# Calculated values of volume per atom and density: crystals of space group Pmm2 that contain rhodium

The table lists the volume per atom and density of 7 crystals of space group Pmm2 that contain rhodium, calculated with PBE in the unnamed plane-wave code. The mean atomic mass is not a calculated result but follows directly from the formula. With PBE, calculated volumes are typically slightly above measured values, and the densities correspondingly slightly below.

| crystal | volume per atom (Å³) | density (g/cm³) | mean atomic mass (u) |
|---|---|---|---|
| RhIr5 | 14.477 | 20.3 | 177 |
| RhRu5 | 13.801 | 12.2 | 101 |
| RhRu11 | 13.782 | 12.2 | 101 |
| NiCu2Rh | 12.342 | 9.7 | 72 |
| CoNiCuRh | 12.207 | 9.7 | 71 |
| Co2NiRh | 11.902 | 9.7 | 70 |
| Co5Rh | 11.566 | 9.5 | 66 |

The volume per atom ranges from 11.566 Å³ for Co5Rh to 14.477 Å³ for RhIr5. The mean atomic mass and the volume per atom tend to go up and down together across the table. Among the 3 crystals that contain cobalt, the volume per atom averages 11.892 Å³. Among the remaining crystals it averages 13.601 Å³.